### Crystals that contain carbon: calculated volume per atom and density

The table lists the volume per atom and density of 17 crystals that contain carbon, calculated with SevenNet-l3i5 in SevenNet.

\begin{tabular}{lrrr}
\hline
crystal & structure & volume per atom (Å³) & density (g/cm³) \\
\hline
Si3C7 & R3m & 8.804 & 3.17 \\
Zr2Al3C4 & P6\_3/mmc & 12.152 & 4.73 \\
CO2 & P6\_422 & 8.367 & 2.91 \\
Zr5C2N3 & R-3m & 12.643 & 6.86 \\
Si7C & P-43m & 17.910 & 2.42 \\
Si2Ge2SnC & P3m1 & 19.645 & 4.68 \\
Mo4P2C & P-62m & 13.303 & 8.16 \\
TaNb2Si9C12 & P31m & 11.350 & 4.66 \\
CaCO3 & R-3c & 12.710 & 2.62 \\
SnC2O6 & C2 & 10.354 & 4.25 \\
TiTaC2 & P-6m2 & 12.697 & 8.27 \\
Ta3NbC4 & Pmmm & 11.299 & 12.56 \\
TiW4CN4 & P3m1 & 10.303 & 13.72 \\
Ta4Nb2C3N3 & P-62m & 11.338 & 12.05 \\
Hf2Al3C4 & P6\_3/mmc & 11.868 & 7.55 \\
Ti3SiCN3 & P4mm & 9.357 & 5.01 \\
In2TeC & R3m & 25.228 & 6.08 \\
\hline
\end{tabular}

For the crystals listed, the density shows no clear dependence on the volume per atom. Mean atomic mass divided by volume per atom gives the density. When u and Å³ are used, the value is converted to g/cm³ with a factor of 1.6605.

Values of the volume per atom range from 8.367 Å³ for CO2 to 25.228 Å³ for In2TeC. For CaCO3 (12.710 Å³) and TiTaC2 (12.697 Å³), the volume per atom is nearly the same, whereas the density is 2.62 g/cm³ for the former and 8.27 g/cm³ for the latter.